### Computed band gaps of crystals that contain indium

For 17 crystals that contain indium, we calculated the band gaps with PBE0 in PySCF, and the results are collected below. Structures were not relaxed in these runs but taken from a prior relaxation with PBEsol. The mean atomic mass was worked out from the formula of each crystal, not from the calculations.

| crystal | mean atomic mass (u) | band gap (eV) |
|---|---|---|
| In4Sb3As (P-43m) | 112.44 | 0.0 |
| AlIn2Sb2As (P3m1) | 95.84 | 0.0 |
| In2CdSe4 (P-42m) | 93.99 | 2.5 |
| GaIn3As4 (P-43m) | 89.23 | 1.1 |
| In3As2P (P3m1) | 87.55 | 1.1 |
| In4SbP3 (P-43m) | 84.25 | 1.2 |
| In2AsP (Pmn2_1) | 83.88 | 1.4 |
| AlGa2InAs4 (P3m1) | 72.62 | 1.3 |
| In3P2N (P3m1) | 70.07 | 0.0 |
| Al2InAs3 (P3m1) | 65.59 | 2.3 |
| Al2InAs3 (Imm2) | 65.59 | 2.5 |
| AlInAsP (Pmm2) | 61.92 | 2.5 |
| Al3InAs3P (Pm) | 56.44 | 2.5 |
| ScIn3N4 (P3m1) | 55.68 | 2.2 |
| ScInN2 (P-4m2) | 46.95 | 3.0 |
| InBN2 (P3m1) | 38.41 | 2.6 |
| ScAl2InN4 (P3m1) | 33.72 | 3.6 |

Taking only the 3 crystals that contain antimony, the mean band gap is 0.4 eV. For the others it is 2.0 eV. There is a general tendency here: where the band gap is larger, the mean atomic mass is usually lower. Comparing In2CdSe4 and In3P2N shows an exception. The band gap is larger for In2CdSe4 (2.5 eV) than for In3P2N (0.0 eV). The mean atomic mass, however, is higher for In2CdSe4 (93.99 u) than for In3P2N (70.07 u).